# Computed maximum shift of a host atom and maximum gap near the Fermi level for point defects in crystals that contain silicon

All maximum shift of a host atom and maximum gap near the Fermi level values for the 12 point defects in crystals that contain silicon below were calculated in tblite 0.8.0 at the GFN1-xTB level.

| crystal | crystal structure | defect | max. shift of a host atom (Å) | max. gap near the Fermi level (eV) |
|---|---|---|---|---|
| TiSi5C6 | P3m1 | Ti vacancy, cell of 47 atoms | 1.2 | 0.31 |
| Si4Ge5Sn | I-4 | H interstitial, cell of 41 atoms | 0.5 | 0.47 |
| Si4SnC5 | R3m | C vacancy (site 5 of 5), cell of 39 atoms | 0.5 | 0.22 |
| SiGe5 | Imm2 | H interstitial, cell of 31 atoms | 0.5 | 0.28 |
| Si7SnC8 | Pm | Si vacancy (site 4 of 7), cell of 31 atoms | 0.4 | 2.00 |
| Si5SnC6 | P3m1 | C-on-Si antisite (site 4 of 5), cell of 48 atoms | 0.3 | 1.63 |
| SiC | P6_3mc | C-on-Si antisite (site 1 of 2), +4.5% biaxial strain in the (0001) plane, cell of 32 atoms | 0.3 | 2.36 |
| Si2GeN4 | I-42d | Si-on-Ge antisite, cell of 28 atoms | 0.1 | 3.37 |
| Si3Ge | P3m1 | Li interstitial, cell of 37 atoms | 0.1 | 0.29 |
| Si10GeSn | Cm | Li interstitial, cell of 25 atoms | 0.1 | 0.22 |
| Si3Ge2 | R3m | Si-on-Ge antisite (site 1 of 4), cell of 40 atoms | 0.1 | 0.33 |
| SiGe2 | P3m1 | Ge-on-Si antisite (site 1 of 2), cell of 24 atoms | 0.0 | 0.28 |

The maximum gap near the Fermi level and the maximum shift of a host atom show no clear relation to each other in this table.